**Computed band gaps for a set of crystals that contain oxygen**

Using GLLB-SC as implemented in GPAW, we computed the band gaps of 11 crystals that contain oxygen, and the table shows them side by side. All geometries had first been relaxed with PBE, a different method from the one used here. No calculation is behind the mean atomic mass. The formula of each crystal determines it.

```
crystal         structure  mean atomic mass (u)  band gap (eV)
HfPbO3   cubic perovskite                 86.74           4.70
Ge3SnO8              Cmmm                 38.72           2.60
TiGeO4            P-42_1m                 30.75           3.52
Zr3HfO8             I-42m                 48.35           7.28
Ba2ZrO4            I4/mmm                 61.41           5.92
GaCuO2           P6_3/mmc                 41.32           1.86
LiInO2           I4_1/amd                 38.44           3.55
ScGaO3                 Cm                 32.54           5.23
SiO2               P6_322                 20.03           9.85
HfO2               Pca2_1                 70.16           7.42
NaTaO3               Pnma                 50.39           4.95
```

There is no obvious trend linking mean atomic mass to band gap among these crystals. At the top stands SiO2, whose band gap of 9.85 eV is the largest in the table. At the other end lies GaCuO2, at 1.86 eV.